# Computed values of density of states near the Fermi level and mean nearest-neighbour distance for crystals of two elements

I used VASP with r2SCAN+D3(BJ) to calculate the density of states near the Fermi level and mean nearest-neighbour distance of 13 crystals of two elements. The table collects the results.

```
crystal           DOS within 0.2 eV of the Fermi level (states/eV per atom)  mean nearest-neighbour distance (Å)
TeO2 (Aea2)                                                            0.03                                 1.91
MoN (rock salt)                                                        0.83                                 2.16
GeC (rock salt)                                                        0.39                                 2.16
CuS (wurtzite)                                                         0.73                                 2.22
SnC (rock salt)                                                        0.38                                 2.36
Ca2N (R-3m)                                                            0.27                                 2.42
WSe3 (ReO3 type)                                                       0.69                                 2.45
YCl (R-3m)                                                             1.81                                 2.76
AlSb (R-3m)                                                            0.43                                 2.79
PdBi2 (C2/m)                                                           0.35                                 2.85
Sb2Te (P-3m1)                                                          0.07                                 2.98
SnSb (rock salt)                                                       0.36                                 3.05
BiI (CsCl type)                                                        0.83                                 3.47
```

Of the crystals listed, YCl has the highest density of states near the Fermi level (1.81 states/eV per atom) and TeO2 the lowest density of states near the Fermi level (0.03 states/eV per atom). In these data the density of states near the Fermi level shows no clear dependence on the mean nearest-neighbour distance.